### Crystals that contain arsenic: minimum direct gaps

The calculations cover 17 crystals that contain arsenic. They were run with SCAN in VASP 6.6.1. The table collects the resulting minimum direct gaps. The geometries come from an earlier relaxation with PBE. The mean atomic mass is not a calculated result. It follows directly from the formula.

| crystal | structure | minimum direct gap (eV) | mean atomic mass (u) |
|---|---|---|---|
| Al5Ga2AsN8 | P-42m | 1.282 | 29 |
| Al4AsP3 | Cm | 2.055 | 34 |
| Al2Ga2AsP3 | R3m | 1.649 | 45 |
| Al2BAs3 | P3m1 | 0.569 | 48 |
| Au2AsPO8 | C2 | 2.215 | 52 |
| Al2GaBAs4 | Cm | 0.828 | 54 |
| Ga7InAs3P5 | Cm | 1.040 | 61 |
| GaAlAs2 | P-4m2 | 1.185 | 62 |
| NaAlAsI | Fmmm | 1.817 | 63 |
| AlGa2As3 | Cm | 0.716 | 65 |
| AlGa2As3 | P3m1 | 0.705 | 65 |
| AlGa2As3 | Imm2 | 0.946 | 65 |
| Al2InAs3 | P3m1 | 1.014 | 66 |
| Ga2In4AsP5 | Pm | 0.622 | 69 |
| BeSnAs2 | R3m | 0.218 | 69 |
| GaInAsP | R3m | 0.346 | 73 |
| Al2Ga3Sb2As3 | I-4m2 | 0.363 | 73 |

Look at the mean atomic mass and the minimum direct gap side by side. Where the mean atomic mass is higher, the minimum direct gap is mostly smaller. An exception appears with Al2InAs3 and Al2BAs3. Of the two, Al2InAs3 has the higher mean atomic mass: 66 u versus 48 u. Its minimum direct gap, however, is larger: 1.014 eV versus 0.569 eV. The range of the minimum direct gap runs from 0.218 eV for BeSnAs2 to 2.215 eV for Au2AsPO8.

Calculations of this kind do not show whether all of these crystals can be made. Some of them exist only on paper.